Drude plasma energy, density of states near the Fermi level, phonon-limited resistivity at 300 K and electron–phonon coupling constant computed for crystals of space group P4/mmm

For 10 crystals of space group P4/mmm I have put together the Drude plasma energy, density of states near the Fermi level, phonon-limited resistivity at 300 K and electron–phonon coupling constant below. None of these numbers are measured. They come from r2SCAN calculations run in the unnamed plane-wave code.

```
crystal	Drude plasma energy (eV)	DOS within 0.2 eV of the Fermi level (states/eV per atom)	resistivity from phonons at 300 K (μΩ cm)	electron–phonon coupling λ
In2Ir	5.2	0.268	10	0.2
Al3Cu2Ru	5.6	0.177	7	0.2
Ru2SiGe	5.9	0.139	5	0.2
ZnNiCu2	6.0	0.269	4	0.1
TaW2Mo	6.8	0.352	4	0.2
Al2Ir	6.9	0.271	8	0.4
In4NiAg	7.0	0.351	8	0.3
In4NiAu	7.1	0.362	7	0.3
In4AgAu	7.5	0.358	9	0.4
Cu5Ag	8.7	0.286	2	0.2
```

The density of states near the Fermi level is highest for In4NiAu (0.362 states/eV per atom) and lowest for Ru2SiGe (0.139 states/eV per atom). As a rough guide, the crystals whose Drude plasma energy is higher are mostly also the ones whose density of states near the Fermi level is higher. The tendency does not hold for Ru2SiGe and In2Ir. Although Ru2SiGe has a higher Drude plasma energy (5.9 eV against 5.2 eV), its density of states near the Fermi level (0.139 states/eV per atom) is lower than that of In2Ir (0.268 states/eV per atom). A similar Drude plasma energy does not guarantee a similar density of states near the Fermi level. Ru2SiGe and ZnNiCu2 sit at 5.9 eV and 6.0 eV, yet their density of states near the Fermi level values are 0.139 states/eV per atom and 0.269 states/eV per atom. The 4 crystals that contain indium have a mean density of states near the Fermi level of 0.335 states/eV per atom, the others one of 0.249 states/eV per atom.